### Crystals that contain selenium compared by maximum zone-centre phonon frequency without LO shift, mean nearest-neighbour distance and minimum optical phonon frequency

Computed with PET-MAD-S 1.6 (UPET 0.3.1): maximum zone-centre phonon frequency without LO shift, mean nearest-neighbour distance and minimum optical phonon frequency for 13 crystals that contain selenium.

```
crystal,structure,"max. phonon at Γ, no LO shift (cm⁻¹)",mean nearest-neighbour distance (Å),min. optical phonon at Γ (cm⁻¹)
AlCuSeS,Pmm2,425,2.310,84
CuWPb2Se6,I4/m,251,2.608,-78
GeBi2Te2Se2,I-4m2,135,2.950,-127
Cd6Te3Se2S,C2/m,183,2.873,32
Lu2GaInSe6,P-3m1,258,2.726,-29
LiAuSe,P6_3/mmc,235,2.727,-92
W3MoSe12,P4/mmm,286,2.440,-70
Sc2Sb2Te5Se,Pm,241,2.870,43
WSe3,P4/ncc,343,2.354,-43
Pb2TeSe,R-3m,120,3.154,35
ZnCd5TeSe5,Cm,205,2.605,32
InCuSeS,R3m,347,2.414,33
Sn2Pb3Te3Se2,I4mm,138,3.079,-89
```

Pb2TeSe tops the table in mean nearest-neighbour distance with 3.154 Å, while AlCuSeS sits at the bottom with 2.310 Å. A larger mean nearest-neighbour distance usually goes with a lower maximum zone-centre phonon frequency without LO shift. Compare Lu2GaInSe6 and ZnCd5TeSe5: the mean nearest-neighbour distance of Lu2GaInSe6 is larger (2.726 Å against 2.605 Å), while its maximum zone-centre phonon frequency without LO shift is higher (258 cm⁻¹ against 205 cm⁻¹).

A negative frequency in this table stands for an imaginary one, so the structure is not stable in this form.